## Films with (11-20) faces: minimum direct gap and ionisation energy

The following table brings together 7 films with (11-20) faces, with minimum direct gap and ionisation energy for each, as calculated with PBE+D3(BJ) in the program GPAW 26.7.0. All values refer to crystal structures that were relaxed beforehand with r2SCAN.

| crystal | crystal structure | film | minimum direct gap (eV) | ionisation energy (eV) |
|---|---|---|---|---|
| Zn2CdSeS2(11-20) | P3m1 | 7.9 Å | 1.908 | 5.863 |
| Si2GeSn(11-20) | R3m | 4.1 Å, H-capped | 2.063 | 4.983 |
| KInS2(11-20) | R-3m | 7.9 Å | 2.515 | 5.204 |
| MgTe(11-20) | wurtzite | 13.8 Å | 2.655 | 5.841 |
| MgCdSe2(11-20) | R3m | 4.3 Å | 2.668 | 6.109 |
| MgSe(11-20) | wurtzite | 10.6 Å | 2.860 | 6.187 |
| MgSiO3(11-20) | R3c | 9.7 Å | 3.678 | 6.400 |

Of all the crystals listed, MgSiO3(11-20) has the largest minimum direct gap, namely 3.678 eV, and Zn2CdSeS2(11-20) the smallest, namely 1.908 eV. Broadly speaking, a larger minimum direct gap goes hand in hand with a higher ionisation energy in this table. The comparison between KInS2(11-20) and Zn2CdSeS2(11-20) breaks the pattern. The minimum direct gap is 2.515 eV for KInS2(11-20) and 1.908 eV for Zn2CdSeS2(11-20), but the ionisation energy of KInS2(11-20), 5.204 eV, is lower than the 5.863 eV found for Zn2CdSeS2(11-20). Averaged over the 4 crystals that contain magnesium, the minimum direct gap comes to 2.965 eV. The remaining crystals average 2.162 eV.